Poisson's ratio and transverse speed of sound of crystals that contain silver

7 crystals that contain silver with their Poisson's ratio and transverse speed of sound, calculated with PBEsol in VASP.

```
crystal             Poisson's ratio  transverse speed of sound (km/s)
Ag4TeSe (Pc)                  0.404                             1.315
LiAgCl2 (P4/mmm)              0.371                             1.802
AgReO4 (I4_1/a)               0.400                             1.193
Cs2InAgCl6 (Fm-3m)            0.335                             1.705
InTlAg2S4 (I-4)               0.383                             1.643
AlAg (Pmmn)                   0.326                             2.452
Li3AgCl4 (Pm-3m)              0.320                             2.327
```

Transverse speed of sound tends to fall as Poisson's ratio rises in this table. Ag4TeSe and AgReO4 go against this. Ag4TeSe has the higher Poisson's ratio (0.404 against 0.400) but a higher transverse speed of sound (1.315 km/s against 1.193 km/s).